# Calculated distance to the site's neighbours and maximum gap near the Fermi level of point defects in crystals that contain indium

All distance to the site's neighbours and maximum gap near the Fermi level values for the 8 point defects in crystals that contain indium below were calculated in the unnamed plane-wave code at the r2SCAN level.

| crystal | crystal structure | defect | mean distance to neighbours (Å) | max. gap near the Fermi level (eV) |
|---|---|---|---|---|
| ScAlIn2N4 | P-42m | Si-doped, cell of 32 atoms | 1.7839 | 1.695 |
| Ga2InN3 | P3m1 | Ge-doped, cell of 36 atoms | 1.8629 | 0.983 |
| InN | wurtzite | Hf-doped, cell of 36 atoms | 2.0674 | 0.283 |
| LuTa2InO8 | P2 | Sc-doped, cell of 48 atoms | 2.1363 | 4.216 |
| InP | wurtzite | Al-doped, cell of 48 atoms | 2.4006 | 1.197 |
| In2S3 | R-3c | Si-doped, cell of 30 atoms | 2.4327 | 0.683 |
| GaInP2 | Pmn2_1 | Hg-doped, cell of 32 atoms | 2.5269 | 1.295 |
| AlInAsP | Pmm2 | Te-doped, cell of 32 atoms | 2.7940 | 1.452 |

Of all the crystals in the table, Te-doped AlInAsP shows the largest distance to the site's neighbours (2.7940 Å) and Si-doped ScAlIn2N4 the smallest (1.7839 Å). The values give no clear sign that the distance to the site's neighbours depends on the maximum gap near the Fermi level here. Among the 3 crystals that contain nitrogen, the distance to the site's neighbours averages 1.9047 Å, whereas the others give a mean of 2.4581 Å.